## Notes on lattice parameter a, density and density of states near the Fermi level of crystals of space group P-6m2

The table below lists the lattice parameter a, density and density of states near the Fermi level of 6 crystals of space group P-6m2, which I calculated with TM in VASP.

| crystal | a (Å) | density (g/cm³) | DOS within 0.2 eV of the Fermi level (states/eV per atom) |
|---|---|---|---|
| Zr3W2N5 | 2.9760 | 10.4 | 0.256 |
| NbMoN2 | 2.9063 | 8.6 | 0.461 |
| TaMoN2 | 2.9042 | 12.1 | 0.466 |
| VMoN2 | 2.8086 | 7.8 | 0.479 |
| WMoN2 | 2.8575 | 12.5 | 0.536 |
| Cr3W2N5 | 2.7830 | 10.9 | 0.827 |

On the whole, the lattice parameter a is smaller where the density of states near the Fermi level is higher. WMoN2 and VMoN2 go against this. WMoN2 has the higher density of states near the Fermi level of the two, 0.536 states/eV per atom compared with 0.479 states/eV per atom, but its lattice parameter a, 2.8575 Å, is larger than the 2.8086 Å of VMoN2. Cr3W2N5 has the highest density of states near the Fermi level in the table, 0.827 states/eV per atom, and Zr3W2N5 has the lowest density of states near the Fermi level, 0.256 states/eV per atom. Down one group, with everything else fixed, the density of states near the Fermi level goes up at some steps and down at others: VMoN2 0.479 states/eV per atom, NbMoN2 0.461 states/eV per atom, TaMoN2 0.466 states/eV per atom.